# Table of volume per atom, density and density of states near the Fermi level for crystals that contain nitrogen

The table below gives the volume per atom, density and density of states near the Fermi level of 10 crystals that contain nitrogen, calculated with r2SCAN in VASP 6.6.1.

| crystal | structure | volume per atom (Å³) | density (g/cm³) | DOS within 0.2 eV of the Fermi level (states/eV per atom) |
|---|---|---|---|---|
| Ta6CN2 | P312 | 13.47 | 15.42 | 0.283 |
| ZrHf4CN4 | Imm2 | 11.80 | 12.29 | 0.278 |
| HfTaVN3 | P3m1 | 10.32 | 12.13 | 0.574 |
| Ta2NbN3 | P-6 | 11.44 | 12.02 | 0.095 |
| Hf3TiN4 | Cmmm | 11.07 | 11.98 | 0.348 |
| Hf2Nb2CN3 | P4mm | 11.34 | 10.93 | 0.326 |
| TaNb3N4 | C2/m | 10.80 | 9.91 | 0.364 |
| ZrNb2N3 | Immm | 11.23 | 7.87 | 0.326 |
| HfTi3N2 | Amm2 | 13.08 | 7.41 | 0.447 |
| AlGa2PN2 | P3m1 | 13.99 | 4.46 | 0.057 |

Here volume per atom and density of states near the Fermi level tend to go in opposite directions: where the volume per atom is larger, the density of states near the Fermi level is mostly lower. A counterexample is HfTi3N2, which has a larger volume per atom than ZrNb2N3 (13.08 Å³ against 11.23 Å³) and still a density of states near the Fermi level that is higher (0.447 states/eV per atom against 0.326 states/eV per atom).

The volume per atom hardly differs between Ta2NbN3 (11.44 Å³) and Hf2Nb2CN3 (11.34 Å³). The density of states near the Fermi level, on the other hand, does: 0.095 states/eV per atom against 0.326 states/eV per atom. The volume per atom runs from 10.32 Å³ for HfTaVN3 up to 13.99 Å³ for AlGa2PN2. Among the crystals that contain niobium, of which there are 4, the volume per atom averages 11.20 Å³. The rest of the table averages 12.29 Å³.